# Crystals of space group P3m1 that contain germanium: Debye temperature, estimated Vickers hardness and Poisson's ratio

This brief covers 6 crystals of space group P3m1 that contain germanium. Their Debye temperature, estimated Vickers hardness and Poisson's ratio, as listed in the table, were calculated with r2SCAN in VASP 6.6.1.

```
crystal  elastic Debye temperature (K)  estimated Vickers hardness (GPa)  Poisson's ratio
GeSiC2                             915                              27.3            0.164
GeC                                751                              24.4            0.167
Si5Ge                              583                              10.2            0.210
Si3Ge                              549                              10.0            0.208
Si2Ge                              525                              10.0            0.204
SiGe                               473                               9.4            0.204
```

The table shows a tendency for Debye temperature and estimated Vickers hardness to increase together: where the Debye temperature is higher, the estimated Vickers hardness is mostly higher. The estimated Vickers hardness ranges from 9.4 GPa for SiGe to 27.3 GPa for GeSiC2.